## Maximum atomic spin moment and density of states near the Fermi level of point defects in crystals that contain oxygen, calculated

This memo covers 6 point defects in crystals that contain oxygen. For each, maximum atomic spin moment and density of states near the Fermi level were calculated with r2SCAN, using the unnamed code. All geometries come from a prior relaxation with LDA.

| crystal | crystal structure | defect | max. spin moment of an atom (μB) | DOS within 0.4 eV of the Fermi level (states/eV per atom) |
|---|---|---|---|---|
| TiVO4 | Cmmm | V-on-Ti antisite, cell of 24 atoms | 0.852 | 0.39 |
| Nb2VWO8 | P2/m | F-doped, cell of 24 atoms | 1.154 | 0.36 |
| CrPdO2 | C2/m | B interstitial, cell of 33 atoms | 2.240 | 0.25 |
| CoO | R-3m | Ga-doped, cell of 28 atoms | 2.443 | 0.55 |
| BaSrNb2O6 | Fm-3m | Fe-doped, cell of 30 atoms | 3.593 | 0.22 |
| Zn3CuO4 | C2/m | 8.33% Fe | 3.742 | 0.14 |

Sorting by maximum atomic spin moment roughly reverses the order by density of states near the Fermi level. A larger maximum atomic spin moment mostly means a lower density of states near the Fermi level. The trend fails for Ga-doped CoO and F-doped Nb2VWO8. Of the two, Ga-doped CoO has the larger maximum atomic spin moment, at 2.443 μB against 1.154 μB. Yet its density of states near the Fermi level of 0.55 states/eV per atom is higher than the 0.36 states/eV per atom of F-doped Nb2VWO8.